# Maximum atomic spin moment, maximum gap near the Fermi level, distance to the site's neighbours and change in volume per atom of point defects in crystals that contain nitrogen from calculation

For 15 point defects in crystals that contain nitrogen, the maximum atomic spin moment, maximum gap near the Fermi level, distance to the site's neighbours and change in volume per atom given below were calculated with PBEsol using VASP.

```
crystal      crystal structure                                                            defect  max. spin moment of an atom (μB)  max. gap near the Fermi level (eV)  mean distance to neighbours (Å)  change in volume (%)
Ge2SiN4                  I-42d                                        Al-doped, cell of 28 atoms                              0.06                               2.550                           1.8658                   0.2
NaNO2                     Imm2                                         W-doped, cell of 32 atoms                              0.10                               1.083                           2.0768                  -7.0
YAl2GaN4                 P-42m                                        Pb-doped, cell of 32 atoms                              0.12                               0.843                           2.3405                   3.8
AlN                   wurtzite                                                          5.56% Zn                              0.14                               3.733                           2.0030                   0.8
ScAlGa2N4                   Pm                                        Pb-doped, cell of 32 atoms                              0.17                               1.532                           2.2643                   2.0
SiGeN2O                     Cc                                                            25% Ga                              0.18                               3.291                           1.8726                   3.8
Sc2AlN3                 Cmc2_1                                        Pb-doped, cell of 36 atoms                              0.19                               0.782                           2.2743                   3.4
AlBN2                     C222  C-doped, +3% biaxial strain in the (110) plane, cell of 32 atoms                              0.20                               1.719                           1.6891                   0.6
SrMg2N2                   P4mm                                                          12.5% Cu                              0.22                               0.661                           2.2599                  -1.3
Ge2SnN4                   Imma                                                           6.25% C                              0.24                               0.290                           2.0692                   0.9
Mg2SiGeN4                   Pc                                         O-doped, cell of 32 atoms                              0.26                               2.184                           2.0027                   1.2
Sr2IN                     R-3m                                         C-doped, cell of 28 atoms                              0.31                               0.928                           2.7264                   1.4
Si3N4                   P6_3/m                                         C-doped, cell of 42 atoms                              0.35                               2.775                           1.8097                   1.0
CrH12IN4Cl2               C2/m                                         S-doped, cell of 40 atoms                              2.84                               1.048                           2.2166                  -1.2
LiNO3                     R-3c                                        Mn-doped, cell of 40 atoms                              4.24                               1.101                           2.1295                   0.9
```

The distance to the site's neighbours and the maximum gap near the Fermi level tend to move in opposite directions: a larger distance to the site's neighbours usually means a smaller maximum gap near the Fermi level. The tendency does not hold for AlN with 5.56% Zn and C-doped AlBN2. Although AlN with 5.56% Zn has the larger distance to the site's neighbours, 2.0030 Å compared with 1.6891 Å, its maximum gap near the Fermi level of 3.733 eV is larger than the 1.719 eV of C-doped AlBN2. AlN with 5.56% Zn and O-doped Mg2SiGeN4 have nearly the same distance to the site's neighbours, 2.0030 Å and 2.0027 Å, but clearly different maximum gaps near the Fermi level, 3.733 eV and 2.184 eV.